# Maximum zone-centre phonon frequency without LO shift, minimum direct gap and mean nearest-neighbour distance for crystals that contain antimony

8 crystals that contain antimony, each with its maximum zone-centre phonon frequency without LO shift, minimum direct gap and mean nearest-neighbour distance. The numbers come from my TPSS calculations in VASP.

| crystal | structure | max. phonon at Γ, no LO shift (cm⁻¹) | minimum direct gap (eV) | mean nearest-neighbour distance (Å) |
|---|---|---|---|---|
| Ba2AgSb | Heusler | 92.2 | 0.6 | 3.611 |
| AlSb | wurtzite | 315.9 | 1.1 | 2.685 |
| GaAlSb2 | P-4m2 | 319.0 | 0.6 | 2.679 |
| TaFeSb | half-Heusler | 278.6 | 1.6 | 2.561 |
| Al2SbAs | P-4m2 | 353.9 | 0.8 | 2.549 |
| Al2SbAs | R3m | 351.3 | 0.6 | 2.532 |
| Al4SbAs3 | P-43m | 382.6 | 0.8 | 2.512 |
| AlGaSbP | Pmm2 | 385.9 | 0.5 | 2.479 |

AlGaSbP has the highest maximum zone-centre phonon frequency without LO shift in the table, 385.9 cm⁻¹. Ba2AgSb has the lowest, 92.2 cm⁻¹. A larger mean nearest-neighbour distance tends to go with a lower maximum zone-centre phonon frequency without LO shift, though not in every case. One exception: AlSb has a larger mean nearest-neighbour distance than TaFeSb, 2.685 Å against 2.561 Å, but its maximum zone-centre phonon frequency without LO shift is higher, 315.9 cm⁻¹ against 278.6 cm⁻¹. Mean maximum zone-centre phonon frequency without LO shift: 362.6 cm⁻¹ for the 3 crystals that contain arsenic, 278.3 cm⁻¹ for the rest.